For 13 films with (100) faces we computed the surface energy and band gap at the r2SCAN level in VASP. The results are given in the following table.

| crystal | crystal structure | film | surface energy (J/m²) | band gap (eV) |
|---|---|---|---|---|
| NiRuMo(100) | C2/m | 9.3 Å | 2.511 | 0.00 |
| RuWN(100) | P4/nmm | 4.2 Å | 2.259 | 0.00 |
| WGe2(100) | I4/mmm | 8.3 Å | 2.040 | 0.00 |
| TaPt3(100) | Pmmn | 4.6 Å | 1.942 | 0.00 |
| YSc4N5(100) | I4/m | 10.8 Å | 1.752 | 0.72 |
| LaNiBN(100) | P4/nmm | 7.4 Å | 1.648 | 0.00 |
| Al2NiPt(100) | I4/mmm | 4.1 Å | 1.613 | 0.00 |
| PdP2(100) | C2/c | 5.9 Å | 0.989 | 0.20 |
| BaMgAgGe2(100) | I-4m2 | 6.8 Å | 0.948 | 0.00 |
| Ga3In2Sb5(100) | Imm2 | 6.7 Å | 0.527 | 0.39 |
| Cd2SeS(100) | Pmn2_1 | 8.4 Å | 0.393 | 1.94 |
| CdHg4Te5(100) | I-4m2 | 6.9 Å | 0.200 | 1.03 |
| AlInTl2Se4(100) | I-42m | 12.0 Å | 0.198 | 1.23 |

Of all the crystals listed, NiRuMo(100) has the highest surface energy at 2.511 J/m², while AlInTl2Se4(100) has the lowest at 0.198 J/m². On the whole, the surface energy goes down as the band gap goes up: where the band gap is larger, the surface energy is mostly lower. The trend does not hold for YSc4N5(100) and BaMgAgGe2(100). The band gap is 0.72 eV for YSc4N5(100) and 0.00 eV for BaMgAgGe2(100), while the surface energy is 1.752 J/m² for YSc4N5(100), which is higher than the 0.948 J/m² of BaMgAgGe2(100). Among the 3 crystals that contain nickel, the mean surface energy comes to 1.924 J/m². The other crystals reach a mean of 1.125 J/m².